Results for crystals that contain bismuth: band gaps

The table lists the band gaps of 6 crystals that contain bismuth, calculated with WC in Quantum ESPRESSO 7.5. Relaxation of the structures was done separately, with PBE+D3(BJ), before the present calculations. The column of mean atomic mass derives from composition alone. WC usually underestimates band gaps relative to measurement. Calculations of this kind do not show whether all of these crystals can be made. Some exist only on paper.

| crystal | structure | band gap (eV) | mean atomic mass (u) |
|---|---|---|---|
| LaBiO3 | Pmm2 | 1.17 | 79.18 |
| ScBiO3 | Pmm2 | 0.58 | 60.39 |
| BiSbTe2S | R3m | 0.47 | 123.60 |
| PbBi6Te10 | R-3m | 0.26 | 161.00 |
| Bi2Sb2Te3Se3 | Cm | 0.15 | 128.12 |
| Ca3BiAsO7 | I4mm | 0.00 | 43.01 |

Sorting by band gap gives no consistent order in mean atomic mass.